## Films that contain phosphorus: minimum direct gap, ionisation energy and surface energy

The table lists minimum direct gap, ionisation energy and surface energy for 8 films that contain phosphorus. All values were calculated with LDA in the unnamed code.

```
crystal           crystal structure   film  minimum direct gap (eV)  ionisation energy (eV)  surface energy (J/m²)
Ga2AsP(11-20)                   R3m  9.7 Å                     1.03                     5.3                   0.88
InP(10-10)                 wurtzite  7.1 Å                     1.15                     5.3                   0.67
Al2GaP3(11-20)                 P3m1  9.6 Å                     1.09                     5.7                   1.07
GaAlP2(11-20)                  P3m1  9.6 Å                     1.74                     5.8                   0.95
Ga2In3As2P3(010)               Imm2  8.1 Å                     1.00                     5.2                   0.76
In3AsP2(11-20)                 P3m1  6.2 Å                     0.74                     5.3                   0.77
Ga3AsP2(11-20)                 P3m1  3.9 Å                     1.88                     5.6                   0.74
AlInP2(11-20)                   R3m  4.0 Å                     2.09                     5.9                   0.74
```

Compare the two ends. AlInP2(11-20) shows the highest ionisation energy, 5.9 eV. Ga2In3As2P3(010) shows the lowest ionisation energy, 5.2 eV. Ionisation energy and minimum direct gap tend to move together. Where the ionisation energy is higher, the minimum direct gap is mostly larger.

Not every crystal fits. Al2GaP3(11-20) has a higher ionisation energy than InP(10-10) (5.7 eV against 5.3 eV), but a smaller minimum direct gap (1.09 eV against 1.15 eV). The 3 crystals that contain aluminium have a mean ionisation energy of 5.8 eV. The others average 5.3 eV.